This data set contains 11 films that contain magnesium. For each, VASP 6.6.1 with TASK provides the calculated band gap, ionisation energy and electron affinity. The crystal structures come from an earlier relaxation with HSE06.

| crystal | crystal structure | film | band gap (eV) | ionisation energy (eV) | electron affinity (eV) |
|---|---|---|---|---|---|
| MgSnPbSe3(11-20) | P3m1 | 6.2 Å | 1.21 | 4.50 | 3.3 |
| Mg3N2(10-10) | P6_3/mmc | 6.0 Å | 1.47 | 2.78 | 1.3 |
| MgZn2P2(11-20) | P-3m1 | 9.8 Å | 1.72 | 4.66 | 2.9 |
| MgNiO3(0001) | R-3 | 4.5 Å | 1.80 | 4.02 | 2.2 |
| MgSn2Pb2Se5(100) | Imm2 | 8.3 Å | 1.86 | 4.45 | 2.6 |
| Sr2MgSb2(010) | Cmc2_1 | 8.8 Å | 1.91 | 2.96 | 1.0 |
| Mg2CdSe3(010) | Cc | 19.0 Å | 3.73 | 6.52 | 2.8 |
| MgTe(11-20) | NiAs type | 8.4 Å | 3.86 | 6.19 | 2.3 |
| MgGeO3(10-11) | R-3 | 12.3 Å | 4.46 | 6.06 | 1.6 |
| MgSiO3(110) | Cmcm | 10.3 Å | 5.59 | 6.08 | 0.5 |
| MgS(11-20) | wurtzite | 14.1 Å | 5.89 | 6.89 | 1.0 |

At 6.89 eV, the ionisation energy of MgS(11-20) is the highest in the table. Mg3N2(10-10) sits at the other end with 2.78 eV. A higher ionisation energy generally goes with a larger band gap in this table. MgSnPbSe3(11-20) breaks the pattern relative to Sr2MgSb2(010). Its ionisation energy is higher (4.50 eV against 2.96 eV), while its band gap is smaller (1.21 eV against 1.91 eV).